The distance to the site's neighbours and change in volume per atom of 11 point defects in crystals that contain nickel are given below. These values come from calculations with PBEsol in the unnamed code.

| crystal | crystal structure | defect | mean distance to neighbours (Å) | change in volume (%) |
|---|---|---|---|---|
| InNi | P6/mmm | Hg-doped, cell of 36 atoms | 2.62 | 0.1 |
| Al2NiO4 | spinel | Fe-doped, cell of 28 atoms | 1.93 | 0.6 |
| LaNi2P2 | I4/mmm | 5.56% S | 2.46 | 1.2 |
| FeNi3 | Cu3Au type | Si-doped, cell of 32 atoms | 2.47 | 0.3 |
| Ga5Ni | I4/mcm | Pt-doped, cell of 24 atoms | 2.64 | 2.2 |
| Ni2SiO4 | spinel | Se-doped, cell of 28 atoms | 2.22 | 6.1 |
| AlNi | CsCl type | 12.5% Hf | 2.57 | 4.8 |
| CoNi3Si8 | Cmmm | Cu-doped, cell of 24 atoms | 2.38 | 1.7 |
| GeNi2O4 | spinel | Au-doped, cell of 28 atoms | 2.26 | 3.7 |
| FeNiB2 | I-4m2 | 10% Cu | 2.21 | 0.5 |
| Co3NiSi8 | Cmmm | 3.12% Ge | 2.35 | 0.5 |

The largest distance to the site's neighbours in the table belongs to Pt-doped Ga5Ni, at 2.64 Å. The smallest belongs to Fe-doped Al2NiO4, at 1.93 Å. Plotting the change in volume per atom against the distance to the site's neighbours would give a scattered picture. In this table the two show no clear connection.